### Density, lattice parameter a and formation energy of crystals of space group P-43m

This table collects density, lattice parameter a and formation energy for 9 crystals of space group P-43m, each calculated with MS-PBEl in VASP 6.6.1.

| crystal | density (g/cm³) | a (Å) | formation energy (eV/atom) |
|---|---|---|---|
| In7Au4Sb | 9.93 | 6.592 | −0.28 |
| In7Au4Sn | 10.04 | 6.565 | −0.30 |
| In7Au4Pd | 10.36 | 6.480 | −0.26 |
| In7CuAu4 | 10.20 | 6.459 | −0.22 |
| MgCd7Si4 | 5.83 | 6.408 | 0.22 |
| Mg3Cd5Si4 | 4.77 | 6.383 | 0.10 |
| Mg7CdSi4 | 2.54 | 6.370 | −0.10 |
| Ga4Sb3P | 5.26 | 5.973 | −0.16 |
| Ga4SbP3 | 4.53 | 5.656 | −0.28 |

As a rule, the entries with a larger lattice parameter a are also those with a higher density. In7Au4Sb and In7Au4Pd go against this: In7Au4Sb has the larger lattice parameter a of the two (6.592 Å against 6.480 Å), yet its density is lower, 9.93 g/cm³ against 10.36 g/cm³. Density ranges from 2.54 g/cm³ for Mg7CdSi4 up to 10.36 g/cm³ for In7Au4Pd. The mean density is 10.13 g/cm³ among the 4 crystals that contain indium and 4.59 g/cm³ among the others.